The table below lists the change in volume per atom, distance to the site's neighbours and substitution energy of 14 point defects in crystals that contain nickel, all calculated with PET-OMat-S in UPET.

| crystal | crystal structure | defect | change in volume (%) | mean distance to neighbours (Å) | substitution energy (eV) |
|---|---|---|---|---|---|
| Co3NiSi8 | Pmmm | Ga-doped, cell of 24 atoms | 1.53 | 2.411 | 0.56 |
| NiCu6Pt | P4/mmm | Au-doped, cell of 32 atoms | 0.53 | 2.643 | 0.31 |
| AlNiCuRu | F-43m | Pd-doped, cell of 32 atoms | 1.38 | 2.626 | 0.10 |
| AlNi | P4/mmm | Fe-doped, −1% biaxial strain in the (001) plane, cell of 32 atoms | -0.02 | 2.482 | 0.67 |
| LuNiSb | half-Heusler | Zr-doped, cell of 24 atoms | -0.71 | 2.641 | 0.48 |
| Ta6Ni16Si7 | Fm-3m | Ge-doped, cell of 29 atoms | 0.85 | 2.315 | 1.13 |
| Ni2SiGe | P2_1/m | Zn-doped, cell of 32 atoms | 0.44 | 2.475 | 0.66 |
| TiCoNiSi6 | P3m1 | Cu-doped, cell of 36 atoms | 0.73 | 2.385 | 1.82 |
| Y2NiPtBi2 | R3m | Au-doped, cell of 24 atoms | 2.39 | 2.961 | -0.12 |
| HfNi5 | F-43m | Au-doped, cell of 24 atoms | 1.71 | 2.836 | -0.53 |
| NiS | rock salt | Cu-doped, cell of 28 atoms | 0.87 | 2.469 | 0.09 |
| TiNiSi2 | Pmmm | Fe-doped, cell of 32 atoms | -0.03 | 2.604 | 0.48 |
| NbAlNi2 | Heusler | Mn-doped, cell of 32 atoms | -1.11 | 2.558 | 0.46 |
| NbAl5Ni2 | I4/mmm | Co-doped, cell of 32 atoms | -0.12 | 2.584 | 0.17 |

Of the crystals in the table, Au-doped Y2NiPtBi2 had the largest distance to the site's neighbours (2.961 Å) and Ge-doped Ta6Ni16Si7 the smallest distance to the site's neighbours (2.315 Å). In most cases, a crystal with a higher substitution energy showed a smaller distance to the site's neighbours. Against this tendency, the distance to the site's neighbours of Zr-doped LuNiSb (2.641 Å) was larger than that of Cu-doped NiS (2.469 Å), even though Zr-doped LuNiSb had the higher substitution energy (0.48 eV against 0.09 eV).

All defects were treated as neutral, and the energies refer to atoms exchanged with the pure elements.